# Comparison of crystals that contain zinc by calculated band gap and density

Calculations with PBE+D3(BJ) in VASP were carried out for 9 crystals that contain zinc. The resulting band gap and density are summarized in the table. Unlike the other quantities, the mean atomic mass was not calculated but derived from the formula.

| crystal | structure | band gap (eV) | density (g/cm³) | mean atomic mass (u) |
|---|---|---|---|---|
| MgZnSn2O4 | I4mm | 1.513 | 4.79 | 48.9 |
| Zn2CdPb | F-43m | 0.000 | 8.76 | 112.6 |
| ZnSnO2 | Cm | 1.187 | 5.50 | 54.0 |
| ZnCdAsCl | R3m | 0.000 | 4.42 | 72.0 |
| ZnCdSe2 | P3m1 | 0.706 | 5.44 | 83.9 |
| ZnSn7O8 | I4mm | 0.000 | 6.19 | 64.0 |
| Zn2Al2S5 | P-3m1 | 0.371 | 3.74 | 38.3 |
| ZnSe2 | P6_3/mmc | 0.000 | 6.11 | 74.4 |
| ZnPb3O4 | I4mm | 1.704 | 8.19 | 93.9 |

Values of the density range from 3.74 g/cm³ for Zn2Al2S5 to 8.76 g/cm³ for Zn2CdPb. Crystals with a higher mean atomic mass tend to have a higher density as well.

Counter to the trend, ZnCdSe2 shows a density of 5.44 g/cm³, which is lower than the 6.19 g/cm³ found for ZnSn7O8, even though ZnCdSe2 has the higher mean atomic mass (83.9 u against 64.0 u). Although the atoms of ZnCdSe2 are heavier, it is less dense than ZnSn7O8. This is explained by the room they take up, with a volume per atom of 25.604 Å³ against 17.181 Å³.